**Crystals of space group P4/mmm: formation energy and volume per atom**

The following table brings together 13 crystals of space group P4/mmm, with formation energy and volume per atom for each, as calculated with r2SCAN+rVV10 in the program VASP 6.6.1.

```json
[
  {"crystal": "MnGa", "formation energy (eV/atom)": -0.243, "volume per atom (Å³)": 13.367},
  {"crystal": "Rb2CaH2Cl2", "formation energy (eV/atom)": -1.478, "volume per atom (Å³)": 28.420},
  {"crystal": "MnNi6Sn", "formation energy (eV/atom)": -0.174, "volume per atom (Å³)": 11.792},
  {"crystal": "MgSnSe2", "formation energy (eV/atom)": -0.866, "volume per atom (Å³)": 23.914},
  {"crystal": "CaAg2H2Cl2", "formation energy (eV/atom)": -0.462, "volume per atom (Å³)": 20.626},
  {"crystal": "TiAl2W", "formation energy (eV/atom)": -0.168, "volume per atom (Å³)": 15.530},
  {"crystal": "MgSnTe2", "formation energy (eV/atom)": -0.597, "volume per atom (Å³)": 29.136},
  {"crystal": "CuAu", "formation energy (eV/atom)": -0.064, "volume per atom (Å³)": 14.402},
  {"crystal": "Pb4Se3S", "formation energy (eV/atom)": -0.679, "volume per atom (Å³)": 28.389},
  {"crystal": "AlInAs2", "formation energy (eV/atom)": -0.154, "volume per atom (Å³)": 20.647},
  {"crystal": "TaNbRu2", "formation energy (eV/atom)": -0.320, "volume per atom (Å³)": 15.791},
  {"crystal": "Ba2TiSnO6", "formation energy (eV/atom)": -3.062, "volume per atom (Å³)": 13.343},
  {"crystal": "Ba2HfTiO6", "formation energy (eV/atom)": -3.670, "volume per atom (Å³)": 13.621}
]
```

Of all the crystals listed, MgSnTe2 has the largest volume per atom, namely 29.136 Å³, and MnNi6Sn the smallest, namely 11.792 Å³. The formation energy and the volume per atom show no clear connection in this table. Taken as a group, the 3 crystals that contain titanium reach an average volume per atom of 14.165 Å³, whereas the rest average 20.648 Å³.